Density and volume per atom across crystals of space group P-6m2 that contain nitrogen

Calculations with r2SCAN in the unnamed plane-wave code supplied the density and volume per atom for the 9 crystals of space group P-6m2 that contain nitrogen listed here. No calculation was needed for the mean atomic mass, which is fixed by the composition of each crystal.

\begin{tabular}{lrrr}
\hline
crystal & mean atomic mass (u) & density (g/cm³) & volume per atom (Å³) \\
\hline
ScInN2 & 47 & 5.541 & 14.1 \\
Ta2CN & 97 & 14.511 & 11.1 \\
Nb2CN & 53 & 8.047 & 10.9 \\
TaNb5N6 & 61 & 9.484 & 10.6 \\
Ta2WN3 & 98 & 15.388 & 10.6 \\
Ta2VRu2N5 & 69 & 11.156 & 10.2 \\
V2CN & 32 & 5.215 & 10.2 \\
WMo7N8 & 60 & 10.031 & 10.0 \\
TiMo3N4 & 49 & 8.217 & 9.9 \\
\hline
\end{tabular}

The mean atomic mass does not appear to follow the volume per atom in any recognisable way here. The sequence V2CN 10.2 Å³, Nb2CN 10.9 Å³, Ta2CN 11.1 Å³ exchanges one element for the next one down its group, and the volume per atom increases steadily along the way. Of all the entries, ScInN2 shows the largest volume per atom and TiMo3N4 the smallest: 14.1 Å³ against 9.9 Å³.